Here we collect 12 point defects in crystals that contain gallium and list their maximum gap near the Fermi level and change in volume per atom. All values were calculated with PBEsol, using VASP.

| crystal | crystal structure | defect | max. gap near the Fermi level (eV) | change in volume (%) |
|---|---|---|---|---|
| GaN | wurtzite | Hf-doped, cell of 36 atoms | 1.9 | 3.1 |
| GaInP2 | R3m | Cd-doped, cell of 32 atoms | 0.6 | -0.4 |
| AlGaO3 | R-3 | 8.33% N | 2.7 | 1.2 |
| Ga2InN3 | I-4m2 | Sn-doped, +2% biaxial strain in the (001) plane, cell of 30 atoms | 0.4 | 2.1 |
| GaInO3 | R32 | 25% Zn | 1.7 | -2.4 |
| Ga2AsP | P3m1 | In-doped, cell of 36 atoms | 0.5 | 1.3 |
| K3GaO3 | C2/m | Ba-doped, cell of 28 atoms | 2.5 | 3.5 |
| Al3Ga4As7 | R3m | Bi-doped, cell of 42 atoms | 0.4 | 1.6 |
| GaAlN2 | P3m1 | 11.1% Si | 2.2 | 0.5 |
| GdGa3O6 | Cm | 16.7% N | 1.8 | 1.3 |
| Ga2InAsP2 | P3m1 | 12.5% Si | 0.7 | 0.5 |
| Ga2BiSe4 | P4/nnc | Al-doped, cell of 28 atoms | 1.8 | 0.0 |

Knowing the change in volume per atom of a crystal here tells you little about its maximum gap near the Fermi level. If we sort the table by change in volume per atom, Ba-doped K3GaO3 comes out on top with 3.5 % and GaInO3 with 25% Zn at the bottom with -2.4 %.